Computed distance to the site's neighbours and change in volume per atom across point defects in crystals that contain indium

For 15 point defects in crystals that contain indium, I calculated distance to the site's neighbours and change in volume per atom with SevenNet-l3i5+D3(BJ) in SevenNet 0.13.0, and the table collects them.

```json
[
  {"crystal": "GaIn3Te2Se2", "crystal structure": "P3m1", "defect": "Ge-doped, cell of 32 atoms", "mean distance to neighbours (Å)": 2.6153, "change in volume (%)": -0.925},
  {"crystal": "InSb", "crystal structure": "wurtzite", "defect": "12.5% Te", "mean distance to neighbours (Å)": 2.9373, "change in volume (%)": 0.538},
  {"crystal": "Ga2InN3", "crystal structure": "P6_3mc", "defect": "Sn-doped, cell of 36 atoms", "mean distance to neighbours (Å)": 2.1150, "change in volume (%)": 1.931},
  {"crystal": "InSe", "crystal structure": "P-6m2", "defect": "25% Re", "mean distance to neighbours (Å)": 2.4127, "change in volume (%)": -7.932},
  {"crystal": "In4TeSe2S", "crystal structure": "P3m1", "defect": "Br-doped, cell of 32 atoms", "mean distance to neighbours (Å)": 2.8639, "change in volume (%)": 1.397},
  {"crystal": "In2SiGeO7", "crystal structure": "Cm", "defect": "25% Mg", "mean distance to neighbours (Å)": 2.1274, "change in volume (%)": -1.660},
  {"crystal": "Al2In5P7", "crystal structure": "R3m", "defect": "Si-doped, cell of 42 atoms", "mean distance to neighbours (Å)": 2.3294, "change in volume (%)": -0.316},
  {"crystal": "AlIn2N3", "crystal structure": "P3m1", "defect": "Hg-doped, cell of 24 atoms", "mean distance to neighbours (Å)": 2.2768, "change in volume (%)": 3.421},
  {"crystal": "YInN2", "crystal structure": "R-3m", "defect": "C-doped, cell of 28 atoms", "mean distance to neighbours (Å)": 2.3777, "change in volume (%)": 0.219},
  {"crystal": "In2SeS", "crystal structure": "P-6m2", "defect": "6.25% Si, +0.8% biaxial strain in the (0001) plane", "mean distance to neighbours (Å)": 2.4344, "change in volume (%)": -0.592},
  {"crystal": "GaIn3TeSe3", "crystal structure": "P3m1", "defect": "Sb-doped, cell of 32 atoms", "mean distance to neighbours (Å)": 2.6423, "change in volume (%)": -0.220},
  {"crystal": "ScInCu2O4", "crystal structure": "P-3m1", "defect": "6.25% N", "mean distance to neighbours (Å)": 1.8082, "change in volume (%)": 0.269},
  {"crystal": "Ga5InN6", "crystal structure": "R3", "defect": "P-doped, cell of 24 atoms", "mean distance to neighbours (Å)": 2.2504, "change in volume (%)": 4.225},
  {"crystal": "NaSrIn3P4", "crystal structure": "P-43m", "defect": "Cd-doped, cell of 36 atoms", "mean distance to neighbours (Å)": 2.5641, "change in volume (%)": 0.410},
  {"crystal": "Ga3InSe3S", "crystal structure": "P3m1", "defect": "8.33% Cd", "mean distance to neighbours (Å)": 2.6045, "change in volume (%)": 1.824}
]
```

Change in volume per atom and distance to the site's neighbours show no clear relation here. For InSe with 25% Re the change in volume per atom is -7.932 %, the smallest in the set, whereas P-doped Ga5InN6 reaches 4.225 %, the largest. If you take the 4 crystals that contain nitrogen, their change in volume per atom averages 2.449 %, while the rest come to -0.655 %.